Computed change in volume per atom and distance to the site's neighbours across point defects in crystals that contain germanium

So far, 13 point defects in crystals that contain germanium have been calculated with PET-MAD-S 1.6 in UPET 0.3.1, and their change in volume per atom and distance to the site's neighbours are listed in the table.

| crystal | crystal structure | defect | change in volume (%) | mean distance to neighbours (Å) |
|---|---|---|---|---|
| Si3Ge4Sn | Amm2 | Ga-doped, −2% biaxial strain in the (001) plane, cell of 32 atoms | −0.972 | 2.41 |
| Pd2Ge | P-62m | Si-doped, cell of 27 atoms | −0.551 | 2.56 |
| Si2Ge2C | R3m | 25% Ga | 0.364 | 1.99 |
| Si5Ge2Sn5 | Pmm2 | Ga-doped, cell of 24 atoms | 0.497 | 2.54 |
| SiGeO4 | Cmmm | Ga-doped, +1.6% biaxial strain in the (001) plane, cell of 24 atoms | 0.656 | 1.95 |
| CoNiGe2 | Pmc2_1 | 12.5% Li | 0.997 | 2.59 |
| SnGeSiC | P3m1 | 25% B, −3% biaxial strain in the (0001) plane | 1.023 | 1.97 |
| Mo5Ge3 | I4/mcm | 8.33% In | 1.817 | 2.74 |
| Si5Ge | I-4m2 | Sb-doped, cell of 30 atoms | 1.898 | 2.59 |
| Ti4Co7Ge6 | Im-3m | 14.3% Ru | 2.382 | 2.45 |
| Ge5C | I-4m2 | Ga-doped, cell of 30 atoms | 3.742 | 2.48 |
| Si3Ge3N8 | R-3m | Sb-doped, cell of 28 atoms | 4.294 | 1.96 |
| HfTiSi2Ge2 | F222 | 25% Sn | 5.395 | 2.90 |

Across these crystals, change in volume per atom does not follow distance to the site's neighbours in any obvious way. For the rest of the table the mean distance to the site's neighbours is 2.47 Å, whereas the 3 crystals that contain carbon average 2.15 Å. Close in distance to the site's neighbours, at 1.99 Å and 1.96 Å, Si2Ge2C with 25% Ga and Sb-doped Si3Ge3N8 still lie well apart in change in volume per atom, with 0.364 % and 4.294 %.